I ran PW91 calculations in GPAW for 8 crystals of two elements, and the table gives their effective electron mass, band gap and effective hole mass.

| crystal | structure | electron mass (mₑ) | band gap (eV) | hole mass (mₑ) |
|---|---|---|---|---|
| Mg3As2 | Pn-3m | 0.080 | 0.55 | 0.5 |
| ZnTe | zinc blende | 0.079 | 1.09 | 0.2 |
| Mg3P2 | Pn-3m | 0.317 | 1.11 | 0.6 |
| GaP | zinc blende | 0.094 | 1.45 | 0.2 |
| SrSe | rock salt | 0.401 | 2.28 | 0.4 |
| ZrO2 | fluorite | 0.813 | 3.35 | 0.7 |
| HfO2 | fluorite | 0.863 | 3.76 | 0.7 |
| BN | zinc blende | 0.389 | 4.52 | 0.5 |

Of the crystals in the table, BN has the largest band gap, at 4.52 eV, and Mg3As2 has the smallest band gap, at 0.55 eV. Crystals with a larger effective electron mass mostly have a larger band gap as well. An exception to this is ZrO2. Its effective electron mass (0.813 mₑ) is larger than that of BN (0.389 mₑ), yet its band gap (3.35 eV) is smaller than the 4.52 eV of BN.